The table lists the formation energy, mean nearest-neighbour distance and transverse speed of sound of 17 crystals that contain sulfur, all calculated with PET-OMat-S in UPET.

```
crystal             formation energy (eV/atom)  mean nearest-neighbour distance (Å)  transverse speed of sound (km/s)
V2S5 (C2/c)                             -0.560                                 2.19                              3.48
ZnGa2CdCu2S6 (P1)                       -0.606                                 2.32                              2.62
Cu2AuAsS4 (P-42m)                       -0.082                                 2.33                              1.89
Zn3SeS2 (Imm2)                          -0.778                                 2.38                              2.67
Zn2SeS (P3m1)                           -0.752                                 2.39                              2.53
Ga4TeSeS2 (Pm)                          -0.462                                 2.41                              1.77
Al2GaInS6 (R3)                          -0.741                                 2.43                              3.11
Cr2CdS4 (spinel)                        -0.715                                 2.44                              2.41
Mg3SeS2 (I-4m2)                         -1.357                                 2.49                              2.66
Mn2TeS (R3m)                            -0.253                                 2.50                              1.23
Hg6TeSeS4 (P3m1)                        -0.121                                 2.62                              1.40
Cd3PbSe2S2 (Pm)                         -0.560                                 2.63                              1.15
Mg2Hg4Te3S3 (P3m1)                      -0.455                                 2.65                              1.51
PtGeTeS (R3m)                           -0.062                                 2.66                              1.70
Mg2SnS3 (P-3m1)                         -1.043                                 2.69                              3.32
Hg2TeS (R-3m)                            0.047                                 2.89                              1.21
Pb8Te4SeS3 (R-3m)                       -0.467                                 3.11                              1.67
```

- The formation energy is highest for Hg2TeS and lowest for Mg3SeS2: 0.047 eV/atom against -1.357 eV/atom.
- Crystals with a higher formation energy mostly have a lower transverse speed of sound.
- Cu2AuAsS4 and Cd3PbSe2S2 break the tendency. The formation energy is higher for Cu2AuAsS4 (-0.082 eV/atom, against -0.560 eV/atom), while the transverse speed of sound is higher for Cu2AuAsS4 (1.89 km/s, against 1.15 km/s).
- The 3 crystals that contain magnesium have a mean formation energy of -0.952 eV/atom, while the others average -0.437 eV/atom.

These calculations do not show which of the crystals can actually be made, and some are known only on paper.